## Maximum zone-centre phonon frequency without LO shift, minimum optical phonon frequency and mean nearest-neighbour distance of crystals of space group P-1, calculated values

Using PET-OMAD-S in UPET, we calculated the maximum zone-centre phonon frequency without LO shift, minimum optical phonon frequency and mean nearest-neighbour distance of 11 crystals of space group P-1, which the table below summarizes.

| crystal | max. phonon at Γ, no LO shift (cm⁻¹) | min. optical phonon at Γ (cm⁻¹) | mean nearest-neighbour distance (Å) |
|---|---|---|---|
| HfWO4 | 729.7 | 127 | 2.0393 |
| WSe3 | 285.5 | 30 | 2.4496 |
| V2GaBiO8 | 878.0 | 58 | 1.8120 |
| La3GeI5 | 325.1 | 17 | 3.0253 |
| SrC2 | 1865.1 | 210 | 1.7574 |
| TaVSe5 | 299.7 | 61 | 2.4406 |
| RuSb4 | 223.2 | 58 | 2.6220 |
| V2AlGaO8 | 846.4 | 122 | 1.7902 |
| La3SiI5 | 556.2 | 15 | 2.9907 |
| V4AgBiO12 | 961.4 | 60 | 1.7708 |
| CaC2 | 1858.3 | 232 | 1.6906 |

The minimum optical phonon frequency spans from 15 cm⁻¹ for La3SiI5 to 232 cm⁻¹ for CaC2. A higher minimum optical phonon frequency is, in most cases, accompanied by a smaller mean nearest-neighbour distance. The trend does not hold for HfWO4 and V4AgBiO12. Although the minimum optical phonon frequency of HfWO4 is higher (127 cm⁻¹ compared with 60 cm⁻¹), its mean nearest-neighbour distance is larger, at 2.0393 Å against 1.7708 Å. A further exception involves TaVSe5 and V2GaBiO8: TaVSe5 has the higher minimum optical phonon frequency (61 cm⁻¹ against 58 cm⁻¹ for V2GaBiO8), while its mean nearest-neighbour distance (2.4406 Å) is larger than that of V2GaBiO8 (1.8120 Å). TaVSe5 and V4AgBiO12 are close in minimum optical phonon frequency (61 cm⁻¹ versus 60 cm⁻¹) but differ clearly in mean nearest-neighbour distance (2.4406 Å versus 1.7708 Å).